Crystals that contain aluminium: band gaps

The band gaps of 7 crystals that contain aluminium were calculated with PBE in FLEUR and are gathered in the table that follows. Structural relaxation was done separately, with PBEsol, prior to the calculations reported here. The mean atomic mass in the table is not a calculated result but follows directly from the chemical formula.

| crystal | band gap (eV) | mean atomic mass (u) |
|---|---|---|
| MgZnAl4O8 (F-43m) | 4.53 | 23.26 |
| LiAlSn2O6 (R3) | 2.59 | 36.73 |
| TaMnAl10 (P312) | 0.00 | 42.14 |
| VAlSe4 (I-4) | 0.29 | 65.63 |
| YAlSe3 (R-3c) | 0.73 | 70.56 |
| Al6RhIr5 (P4/mmm) | 0.00 | 102.16 |
| AlCd3Pt3As (Pmm2) | 0.00 | 128.05 |

Sorting the table by mean atomic mass shows the band gap changing in the opposite direction in most cases, if not in all. Compare YAlSe3 with TaMnAl10. The former has the higher mean atomic mass, 70.56 u against 42.14 u, but its band gap is larger, 0.73 eV against 0.00 eV.